## Data brief: ionisation energy, minimum direct gap and electron affinity of sheets that contain tellurium

This brief covers 9 sheets that contain tellurium. For each, it gives ionisation energy, minimum direct gap and electron affinity. The values come from r2SCAN calculations run in VASP. These calculations start from structures relaxed with PBE+D3(BJ).

| crystal | form | ionisation energy (eV) | minimum direct gap (eV) | electron affinity (eV) |
|---|---|---|---|---|
| Sb4Te5Se | 2 layers | 4.788 | 0.520 | 4.268 |
| Sb2Te3 | parallel, Te over Sb | 4.727 | 0.629 | 4.098 |
| Bi2Te2Se | parallel, Te over Se | 5.208 | 0.726 | 4.502 |
| PtTe2 | turned 180°, Te over Te | 4.736 | 0.731 | 4.297 |
| Bi2Te3 | 2 layers | 5.086 | 0.785 | 4.301 |
| Sc2Te3 | 3 layers | 5.478 | 1.272 | 4.918 |
| InTe | turned 180°, Te over a hollow | 5.181 | 1.381 | 3.905 |
| TeO2 | 2 layers | 6.128 | 2.663 | 3.466 |
| CdMoTeO6 | 2 layers | 8.389 | 3.458 | 4.993 |

- Sorting by minimum direct gap roughly sorts by ionisation energy too. The crystals with a larger minimum direct gap mostly show a higher ionisation energy.
- The trend fails for Bi2Te3 and Bi2Te2Se. By minimum direct gap, Bi2Te3 is ahead: 0.785 eV against 0.726 eV. By ionisation energy, the result is lower for Bi2Te3: 5.086 eV against 5.208 eV.
- The minimum direct gap spans from 0.520 eV for Sb4Te5Se to 3.458 eV for CdMoTeO6.